## Table of volume per atom and density for elemental crystals

The table below lists the volume per atom and density of 13 elemental crystals, which we calculate with LDA in VASP.

| crystal | volume per atom (Å³) | density (g/cm³) |
|---|---|---|
| Ca (P6_3/mmc) | 38.23 | 1.7 |
| Te (R-3m) | 30.81 | 6.9 |
| Yb (bcc) | 29.37 | 9.8 |
| Tl (P6_3/mmc) | 27.21 | 12.5 |
| Br (I4/mmm) | 26.45 | 5.0 |
| Ag (Pm-3m) | 18.55 | 9.7 |
| Cl (bcc) | 18.33 | 3.2 |
| Ta (bcc) | 17.32 | 17.3 |
| Ti (hcp) | 16.08 | 4.9 |
| P (bcc) | 13.65 | 3.8 |
| V (Pm-3m) | 13.54 | 6.2 |
| Cr (P6/mmm) | 11.10 | 7.8 |
| O (fcc) | 7.21 | 3.7 |

Across the table, density and volume per atom vary without a clear pattern between them. Density is mass per volume, which for a crystal means the mean atomic mass divided by the volume per atom. With u and Å³ as units, we multiply by 1.6605 to reach g/cm³. The volume per atom ranges from 7.21 Å³ for O to 38.23 Å³ for Ca.